This table gives the Young's modulus and volume per atom of 13 crystals that contain lithium. The values come from PBEsol calculations run in GPAW 26.7.0. No calculation was needed for the mean atomic mass. The formula determines it.

```
crystal             structure  Young's modulus (GPa)  mean atomic mass (u)  volume per atom (Å³)
LiAgPtSn                F-43m                   55.8                   107                 16.37
Li2Ga2TeSe3              Fmm2                   40.4                    65                 24.39
Cs2LiInCl6             P4/mmm                   32.9                    60                 27.89
LiGaSe2                  Ima2                   40.8                    59                 22.97
Li2CuBr3                P-3m1                   38.8                    53                 19.49
LiGaSeS                    Cm                   42.6                    47                 21.47
Na2Li2TeSe                R3m                   28.6                    44                 24.74
NaLi2Sb                P6_3mc                   43.6                    40                 22.56
LiVCu2S4                P-42m                   35.1                    39                 21.01
LiZnP            half-Heusler                  132.0                    34                 15.32
BaLiH3       cubic perovskite                   95.3                    29                 12.40
Li2S                 P6_3/mmc                   60.7                    15                 15.60
Li3P                    Fm-3m                   90.6                    13                 13.06
```

The Young's modulus ranges from 28.6 GPa for Na2Li2TeSe to 132.0 GPa for LiZnP. The Young's modulus mostly falls as the volume per atom rises. Crystals with a larger volume per atom usually show a lower Young's modulus.

LiGaSe2 and LiVCu2S4 go against this tendency. LiGaSe2 has the larger volume per atom of the two (22.97 Å³ against 21.01 Å³). Yet its Young's modulus is higher (40.8 GPa against 35.1 GPa). Among the crystals, 4 contain selenium. Their mean Young's modulus is 38.1 GPa, against 65.0 GPa for the rest.